**A survey of densities of states near the Fermi level in crystals that contain titanium**

For 6 crystals that contain titanium we collect here the densities of states near the Fermi level, obtained from calculations with optB86b-vdW in VASP 6.6.1. These calculations start from structures previously relaxed with LDA. The mean atomic mass is included for reference. It comes from the formula, not from the calculations.

| crystal | DOS within 0.2 eV of the Fermi level (states/eV per atom) | mean atomic mass (u) |
|---|---|---|
| TiAg (P4/nmm) | 0.47 | 77.87 |
| TiTaNbC3 (P3m1) | 0.32 | 59.63 |
| TiWSi4 (F222) | 0.32 | 57.34 |
| Ti2Si3Sn2C3 (R3m) | 0.46 | 45.34 |
| ZrTiN2 (R-3m) | 0.38 | 41.78 |
| TiSi2 (Fddd) | 0.36 | 34.68 |

In this table, the density of states near the Fermi level and the mean atomic mass show no clear relation to each other.